**Point defects in crystals that contain sulfur: change in volume per atom and distance to the site's neighbours**

We calculated the change in volume per atom and distance to the site's neighbours of 13 point defects in crystals that contain sulfur with PBE, using VASP 6.6.1. The table collects the results.

| crystal | crystal structure | defect | change in volume (%) | mean distance to neighbours (Å) |
|---|---|---|---|---|
| Sn3Te2S | P-3m1 | In-doped, cell of 24 atoms | -0.3 | 3.196 |
| NaS | P-62m | 5.56% Br | 2.0 | 2.923 |
| Pb2SeS | Pmmn | As-doped, cell of 32 atoms | -1.2 | 3.000 |
| SnPbSeS | R3m | 25% N | -2.7 | 2.815 |
| Zn2SeS | P-4m2 | Cl-doped, +3% biaxial strain in the (001) plane, cell of 32 atoms | 1.4 | 2.659 |
| Cd4SeS3 | R3m | P-doped, cell of 32 atoms | 0.1 | 2.536 |
| CdNiS2 | P3m1 | 25% Ga | -3.2 | 2.319 |
| Zn2CdS3 | P3m1 | 16.7% As | 2.1 | 2.555 |
| Zn2HgSeS2 | P3m1 | Au-doped, cell of 36 atoms | -1.6 | 2.562 |
| La2SnS5 | Pbam | Bi-doped, cell of 32 atoms | 1.0 | 2.782 |
| CuAgS | Pnma | 25% Cd | 9.0 | 2.591 |
| Cd5HgTe3S3 | P3m1 | 16.7% Bi | 0.3 | 2.967 |
| ZnCdSeS | P3m1 | Bi-doped, cell of 32 atoms | 1.6 | 2.777 |

In this table the distance to the site's neighbours and the change in volume per atom show no clear relation. The distance to the site's neighbours ranges from 2.319 Å for CdNiS2 with 25% Ga up to 3.196 Å for In-doped Sn3Te2S.